Calculated change in volume per atom and distance to the site's neighbours of bismuth-doped crystals

Using MACE at the MACE-MPA-0 level, we have calculated the change in volume per atom and distance to the site's neighbours of 12 bismuth-doped crystals. The results are collected in the table below.

```
crystal      crystal structure                                                               defect  change in volume (%)  mean distance to neighbours (Å)
Si3Ge3N8                    C2                                           Bi-doped, cell of 28 atoms                 6.239                             2.24
SiGe3O8                   Cmmm                                           Bi-doped, cell of 24 atoms                 7.285                             2.11
Hf2SiSnO8                I-4m2                                           Bi-doped, cell of 24 atoms                 3.637                             2.20
Zr4Pt3RuSi4                 Pm                                           Bi-doped, cell of 24 atoms                 3.568                             2.86
MgSe                  wurtzite                                           Bi-doped, cell of 72 atoms                 1.258                             2.77
GeO2                  P4_2/mnm                                           Bi-doped, cell of 24 atoms                 7.176                             2.12
HfTi3N4                   R-3m                                           Bi-doped, cell of 32 atoms                 3.044                             2.37
TiO2                  I4_1/amd                                           Bi-doped, cell of 30 atoms                 4.886                             2.23
ZnS                       P3m1                                           Bi-doped, cell of 48 atoms                 1.720                             2.61
ZnHgSe2                   P3m1                                           Bi-doped, cell of 32 atoms                 1.496                             2.77
TiMo3N4                  P-6m2                                           Bi-doped, cell of 32 atoms                 3.318                             2.41
CoSi                        R3  Bi-doped, +1.6% biaxial strain in the (111) plane, cell of 32 atoms                 2.639                             2.68
```

The distance to the site's neighbours and the change in volume per atom broadly move in opposite directions: where the former is larger, the latter is usually smaller. Comparing Bi-doped Zr4Pt3RuSi4 with Bi-doped ZnS illustrates a departure from the trend. With a distance to the site's neighbours of 2.86 Å against 2.61 Å, Bi-doped Zr4Pt3RuSi4 might be expected to follow the pattern, yet its change in volume per atom of 3.568 % is larger than the 1.720 % found for Bi-doped ZnS.

Averaged over the 3 crystals that contain germanium, the change in volume per atom is 6.900 %. For the other crystals the mean is 2.841 %. Across the table, the change in volume per atom spans from 1.258 % in Bi-doped MgSe up to 7.285 % in Bi-doped SiGe3O8.